Below are calculated mean nearest-neighbour distance and minimum direct gap for 10 crystals of space group P-6m2. The values come from PBE calculations run in Quantum ESPRESSO.

| crystal | mean nearest-neighbour distance (Å) | minimum direct gap (eV) |
|---|---|---|
| AlGaCu2O4 | 1.8993 | 1.86 |
| MgZnO2 | 2.0243 | 1.94 |
| ScInN2 | 2.1651 | 0.53 |
| Y2AlGaO6 | 1.9805 | 3.15 |
| Cs2Zn2Br3Cl3 | 2.8052 | 3.51 |
| Y2Se2S | 2.7762 | 1.66 |
| Al2GaInO6 | 1.9919 | 1.96 |
| K3BrCl2 | 3.2301 | 4.32 |
| ScGaN2 | 2.0604 | 0.25 |
| YNbSN2 | 2.2053 | 0.44 |

In this set, knowing the mean nearest-neighbour distance gives no useful indication of the minimum direct gap. The 3 crystals that contain nitrogen have a mean minimum direct gap of 0.41 eV. For the others, the mean is 2.63 eV.